Volume per atom, band gap and density of states near the Fermi level of crystals that contain potassium: calculated values

Calculations with r2SCAN in VASP gave the volume per atom, band gap and density of states near the Fermi level of 9 crystals that contain potassium, which the table reports. The mean atomic mass follows from the chemical formula and is not a result of the calculations.

| crystal | structure | mean atomic mass (u) | volume per atom (Å³) | band gap (eV) | DOS within 0.2 eV of the Fermi level (states/eV per atom) |
|---|---|---|---|---|---|
| K2SnPbH6 | P4/mmm | 41.02 | 17.1 | 0.0 | 0.09 |
| K2ZrMoO6 | P4/mmm | 36.14 | 13.3 | 0.0 | 0.10 |
| KLiTa2S6 | Cmmm | 60.03 | 21.2 | 0.0 | 0.16 |
| KSrNb2O6 | P4/mmm | 40.85 | 13.0 | 0.0 | 0.18 |
| KBaV2O6 | Fm-3m | 37.43 | 11.5 | 0.0 | 0.23 |
| KLaRu2O6 | Imm2 | 47.61 | 12.2 | 0.0 | 0.26 |
| KYNb2O6 | I-42m | 40.98 | 12.6 | 0.0 | 0.38 |
| KSrNbPO6 | F-43m | 34.66 | 10.9 | 0.0 | 0.41 |
| K2PbIF6 | Fm-3m | 52.63 | 24.2 | 0.0 | 0.88 |

The volume per atom is largest for K2PbIF6, at 24.2 Å³, and smallest for KSrNbPO6, at 10.9 Å³. As a tendency, the crystals with the larger volumes per atom also have the higher mean atomic masses. Compared with KLaRu2O6, K2ZrMoO6 has a larger volume per atom (13.3 Å³ against 12.2 Å³) but a mean atomic mass that is lower (36.14 u against 47.61 u). This pair runs against the tendency.